### Computed density and lattice parameter a of crystals with the zinc-blende structure

The density and lattice parameter a shown here were obtained from BLYP+D3 calculations in VASP 6.6.1 for 8 crystals with the zinc-blende structure. Unlike the other columns, the mean atomic mass did not come from the calculations, since it follows from the formula alone.

```
crystal  density (g/cm³)  a (Å)  mean atomic mass (u)
HgSe                 7.8  6.202                139.78
HgS                  7.4  5.944                116.33
CdTe                 5.6  6.568                120.00
InAs                 5.3  6.204                 94.87
GaAs                 5.0  5.774                 72.32
BeTe                 5.0  5.677                 68.31
NdTe                 4.7  7.261                135.92
SiC                  3.1  4.392                 20.05
```

Crystals with a larger lattice parameter a tended to have a higher mean atomic mass as well. CdTe and HgSe went against this. With 6.568 Å, CdTe had a larger lattice parameter a than HgSe, which had 6.202 Å. Even so, the mean atomic mass of CdTe, 120.00 u, was lower than that of HgSe, 139.78 u.

NdTe came out with the largest lattice parameter a, 7.261 Å, and SiC with the smallest lattice parameter a, 4.392 Å. For the 3 crystals that contain tellurium, the mean lattice parameter a came to 6.502 Å, compared with 5.703 Å for all the others.